Here are the work function and surface energy of 13 films with (100) faces. None of these values is taken from experiment: each comes from my own PBE calculation in Quantum ESPRESSO.

```
crystal        crystal structure    film  work function (eV)  surface energy (J/m²)
LiLaVO4(100)              P4/nmm   3.8 Å                2.62                   0.67
Zr6CN5(100)                 C2/m  14.7 Å                2.62                   2.45
HfNb3N4(100)                Imm2   6.0 Å                3.84                   2.39
Hf4CN(100)                  Cmmm   3.8 Å                3.91                   2.33
ScZr3Si4(100)               Imm2   7.6 Å                3.95                   2.15
W2Mo(100)                   C2/m   9.5 Å                4.05                   3.63
Sn(100)                 I4_1/amd  11.9 Å                4.08                   0.38
TiNiSiGe(100)             Pmn2_1   7.7 Å                4.31                   1.15
RuSb2(100)                  Pnnm   6.0 Å                4.46                   1.59
VNi2(100)                   Immm   3.8 Å                4.50                   2.57
MoP2(100)                   C2/m  11.2 Å                4.64                   1.46
GaNi2As(100)              Pmn2_1   6.9 Å                4.65                   1.20
Cu2Pt(100)                  C2/m   4.0 Å                4.95                   1.82
```

In this table I find no clear relation between the surface energy and the work function. Of the crystals in the table, 3 contain nitrogen. Their mean work function is 3.46 eV, against 4.22 eV for the remaining ones.